**Lattice parameter a and formation energy of crystals of space group Pm-3m that contain nitrogen**

Here we compare 13 crystals of space group Pm-3m that contain nitrogen. For each one the table gives the lattice parameter a and formation energy. The values come from PBEsol calculations in Quantum ESPRESSO.

| crystal | a (Å) | formation energy (eV/atom) |
|---|---|---|
| Cr3GaN | 3.777 | -0.3532 |
| V4N | 3.884 | -0.5566 |
| Cu3NF3 | 4.151 | -0.6671 |
| NbV3N4 | 4.170 | -1.1628 |
| YTi3N | 4.275 | -0.5883 |
| HfNb3N4 | 4.408 | -1.3904 |
| Sc3GaN4 | 4.423 | -1.5635 |
| Nb3InN4 | 4.454 | -0.6349 |
| Hf3NbN4 | 4.468 | -1.7657 |
| Hf3InN4 | 4.555 | -1.2967 |
| LaY3N4 | 4.967 | -1.6900 |
| La3AlN | 5.032 | -0.8080 |
| La3YN4 | 5.161 | -1.4615 |

La3YN4 has the largest lattice parameter a in the table, at 5.161 Å. Cr3GaN has the smallest, at 3.777 Å. As a rule, a larger lattice parameter a comes with a lower formation energy. The rule is a tendency, not a law. Sc3GaN4 has a lattice parameter a of 4.423 Å and a formation energy of -1.5635 eV/atom. La3AlN has a larger lattice parameter a, 5.032 Å. Its formation energy, -0.8080 eV/atom, is nonetheless higher. This pair goes against the trend. We see the same break with Nb3InN4 and NbV3N4. For Nb3InN4, the lattice parameter a is 4.454 Å and the formation energy is -0.6349 eV/atom. For NbV3N4, the lattice parameter a is 4.170 Å and the formation energy is -1.1628 eV/atom. So Nb3InN4 has the larger lattice parameter a, yet its formation energy is higher.